Calculated band gaps of crystals of space group Pnnm that contain oxygen

Listed below are 6 crystals of space group Pnnm that contain oxygen with their band gaps, as obtained from PBE calculations in VASP 6.6.1. The mean atomic mass follows directly from the formula of each crystal and is not a result of the calculations.

```
crystal  band gap (eV)  mean atomic mass (u)
SbO4               0.0                  37.2
PbO2               0.1                  79.7
Al2O3              3.5                  20.4
SnO2               0.8                  50.2
Ni2O               0.0                  44.5
AgO2               0.0                  46.6
```

A relation between band gap and mean atomic mass cannot be made out from these values. Band gaps calculated with PBE are usually smaller than measured ones.